We consider 8 point defects in crystals that contain selenium. Their gap between filled and empty levels, maximum atomic spin moment and change in volume per atom were calculated at the r2SCAN level with the unnamed code and are listed in the table.

\begin{tabular}{lrrrrr}
\hline
crystal & crystal structure & defect & gap between filled and empty levels (eV) & max. spin moment of an atom (μB) & change in volume (\%) \\
\hline
CuBSe2 & I-42d & 5\% Bi & 0.095 & 0.13 & 1.931 \\
MgBe4Se4S & Imm2 & Sb-doped, cell of 50 atoms & 0.928 & 0.17 & 1.820 \\
Pb6Te2Se3S & P3m1 & In-doped, cell of 36 atoms & 0.000 & 0.22 & -0.777 \\
MgCdSe2 & P3m1 & Sb-doped, cell of 36 atoms & 0.000 & 0.23 & 1.185 \\
Ga2TeSe2 & I4\_1md & Bi-doped, cell of 30 atoms & 0.870 & 0.36 & 0.135 \\
ZrSe2 & P2\_1/c & 12.5\% Nb & 0.280 & 0.65 & -0.631 \\
GaCuSe2 & I-42d & Ru-doped, cell of 40 atoms & 0.345 & 1.98 & 0.808 \\
MnCdSe2 & Cm & P-doped, cell of 32 atoms & 0.037 & 4.30 & -1.153 \\
\hline
\end{tabular}

The maximum atomic spin moment ranges from 0.13 μB for CuBSe2 with 5% Bi to 4.30 μB for P-doped MnCdSe2. As a rule, though not without exceptions, the crystals with the larger maximum atomic spin moments show the smaller changes in volume per atom. Compared with In-doped Pb6Te2Se3S, Ru-doped GaCuSe2 has a larger maximum atomic spin moment (1.98 μB versus 0.22 μB) but a change in volume per atom that is larger (0.808 % versus -0.777 %), contrary to the general tendency.